# Calculated volume per atom and density of crystals of space group P4/nmm that contain oxygen

The volume per atom and density listed here for 8 crystals of space group P4/nmm that contain oxygen are calculated values. We obtained them with PET-OMat-S in UPET. The column with the mean atomic mass was not calculated. It is simply worked out from the chemical formula. Keep in mind that these calculations say nothing about whether each crystal can be made. Some have never been made and exist only on paper.

| crystal | mean atomic mass (u) | volume per atom (Å³) | density (g/cm³) |
|---|---|---|---|
| LaNiAsO | 72.13 | 17.54 | 6.8 |
| PrBrO | 78.94 | 24.20 | 5.4 |
| PrIO | 94.60 | 27.86 | 5.6 |
| Li2TiGeO5 | 23.82 | 11.15 | 3.5 |
| LaFePO | 60.43 | 16.26 | 6.2 |
| LaCrAsO | 70.46 | 18.45 | 6.3 |
| PrClO | 64.12 | 19.30 | 5.5 |
| ZrSeO | 62.06 | 15.24 | 6.8 |

Take the series PrClO 5.5 g/cm³, PrBrO 5.4 g/cm³, PrIO 5.6 g/cm³. One element moves down its group at each step, yet the density does not change in one direction throughout. Within this set, there is no clear link between volume per atom and density. To get the density, divide the mean atomic mass (in u) by the volume per atom (in Å³) and multiply by 1.6605. The result is in g/cm³.